Results: Fermi velocity and formation energy of crystals of space group P3m1

Calculated values of Fermi velocity and formation energy are given for 6 crystals of space group P3m1. All calculations were carried out in SIESTA 5.4.2 at the LDA level.

| crystal | mean Fermi velocity (×10⁵ m/s) | formation energy (eV/atom) |
|---|---|---|
| TaSbI | 4.252 | -0.169 |
| AlNiCu | 5.127 | -0.150 |
| HfSnSO | 3.597 | -1.751 |
| HfNbSi | 4.677 | -0.179 |
| ZrNbN | 3.269 | -1.439 |
| NbBiI | 2.558 | -0.203 |

When the crystals are compared in pairs, the one with the higher Fermi velocity usually also has the higher formation energy. Compare HfSnSO and NbBiI: the Fermi velocity is higher for HfSnSO (3.597 ×10⁵ m/s against 2.558 ×10⁵ m/s), whereas the formation energy of HfSnSO is lower (-1.751 eV/atom against -0.203 eV/atom). This does not follow the tendency. The formation energies range from -1.751 eV/atom for HfSnSO to -0.150 eV/atom for AlNiCu.